### Worked example: density of states near the Fermi level, net spin moment per atom and degree of spin polarisation near the Fermi level of crystals that contain manganese

The table below lists the calculated density of states near the Fermi level, net spin moment per atom and degree of spin polarisation near the Fermi level of 18 crystals that contain manganese, obtained with AM05 in VASP. Structural relaxation was not part of these runs: it had been done before with PBEsol. Only the mean atomic mass was obtained without calculation, simply from the formula.

| crystal | DOS within 0.2 eV of the Fermi level (states/eV per atom) | mean atomic mass (u) | net moment per atom (μB) | degree of spin polarisation (%) |
|---|---|---|---|---|
| Mg2MnZnO4 (P4mm) | 0.07 | 29.1 | 0.6 | 25 |
| TaMn3Zn4 (Cmmm) | 0.67 | 75.9 | 1.0 | 18 |
| VMnP2 (P-3m1) | 0.75 | 42.0 | 0.3 | 13 |
| VMnAs2 (P-3m1) | 0.81 | 63.9 | 0.7 | 17 |
| Mn4TeSeS2 (P-6m2) | 0.82 | 61.3 | 1.9 | 5 |
| CaMnFeP2 (I-4m2) | 0.86 | 42.6 | 0.1 | 20 |
| Mn2P (P-62m) | 0.90 | 46.9 | 1.1 | 45 |
| VMnSb2 (P-3m1) | 0.92 | 87.4 | 1.0 | 24 |
| MnFePdPt (Cmmm) | 0.99 | 103.1 | 1.8 | 44 |
| MnFe3Co2 (P-3m1) | 1.03 | 56.7 | 2.1 | 31 |
| MnFe3 (P4/mmm) | 1.07 | 55.6 | 1.8 | 42 |
| Mn2PdPt (F-43m) | 1.11 | 102.8 | 2.0 | 18 |
| Mn2PtMo (F-43m) | 1.14 | 100.2 | 1.2 | 10 |
| Mn2FePt (F-43m) | 1.24 | 90.2 | 1.9 | 38 |
| Mn2Co2N (P4/mmm) | 1.28 | 48.3 | 1.3 | 3 |
| MnFeNiPt (Cmmm) | 1.30 | 91.1 | 1.7 | 1 |
| Mn3Ge (P6_3/mmc) | 1.32 | 59.4 | 1.1 | 53 |
| MnFe2Co2 (Fmm2) | 1.36 | 56.9 | 1.9 | 8 |

If the crystals are sorted by mean atomic mass, the degree of spin polarisation near the Fermi level column does not follow in any clear way. Along VMnP2 13 %, VMnAs2 17 %, VMnSb2 24 %, where one element moves down its group, the degree of spin polarisation near the Fermi level goes up with each step.